## Distance to the site's neighbours and change in volume per atom of indium-doped crystals that contain iridium

Calculated distance to the site's neighbours and change in volume per atom for 7 indium-doped crystals that contain iridium (PBEsol, VASP).

```
crystal	crystal structure	defect	mean distance to neighbours (Å)	change in volume (%)
PdIr2	I4/mmm	In-doped, −0.8% biaxial strain in the (001) plane, cell of 27 atoms	2.73	0.9
Al2CuIr	Cmme	In-doped, +1.2% biaxial strain in the (010) plane, cell of 32 atoms	2.76	1.1
PdPt2IrSi4	Pm	In-doped, cell of 32 atoms	2.71	1.7
PtIrSi2	P2_1/m	In-doped, cell of 32 atoms	2.72	1.8
TiIrO4	Cmmm	In-doped, cell of 24 atoms	2.12	2.3
IrO2	P4_2/mnm	In-doped, cell of 24 atoms	2.09	2.5
RhIr3O8	Cmmm	In-doped, cell of 24 atoms	2.09	2.5
```

Averaged over the 3 crystals that contain oxygen, the change in volume per atom is 2.4 %. The remaining crystals average 1.4 %. The distance to the site's neighbours broadly runs against the change in volume per atom: a larger change in volume per atom usually comes with a smaller distance to the site's neighbours. The trend fails for In-doped Al2CuIr and In-doped PdIr2. Although the change in volume per atom of In-doped Al2CuIr is larger (1.1 %, against 0.9 %), its distance to the site's neighbours is larger, at 2.76 Å against 2.73 Å.